# Gap between filled and empty levels and change in volume per atom across magnesium-doped crystals that contain selenium

The table lists the gap between filled and empty levels and change in volume per atom of 8 magnesium-doped crystals that contain selenium, calculated with PBEsol in the unnamed code.

| crystal | crystal structure | defect | gap between filled and empty levels (eV) | change in volume (%) |
|---|---|---|---|---|
| Cu2ZnSnSe4 | I-42m | Mg-doped, cell of 32 atoms | 0.000 | 2.40 |
| CdAg2GeTe2Se2 | C2 | Mg-doped, cell of 32 atoms | 0.000 | 1.15 |
| Zn2CdSe3 | P6_3mc | Mg-doped, cell of 36 atoms | 0.838 | 0.91 |
| ZnIn2Se4 | I-4 | Mg-doped, +0.75% biaxial strain in the (001) plane, cell of 35 atoms | 0.999 | 0.62 |
| Ga2Ag2TeSe3 | Fmm2 | Mg-doped, cell of 32 atoms | 0.000 | 0.46 |
| Cd2TeSe | P3m1 | Mg-doped, cell of 32 atoms | 0.231 | -0.26 |
| InCuSe2 | I-42d | Mg-doped, cell of 32 atoms | 0.000 | -0.79 |
| PbSe | rock salt | Mg-doped, cell of 32 atoms | 0.155 | -1.53 |

These results do not tie the gap between filled and empty levels to the change in volume per atom in any consistent way. The 3 crystals that contain zinc have a mean gap between filled and empty levels of 0.612 eV, the others 0.077 eV.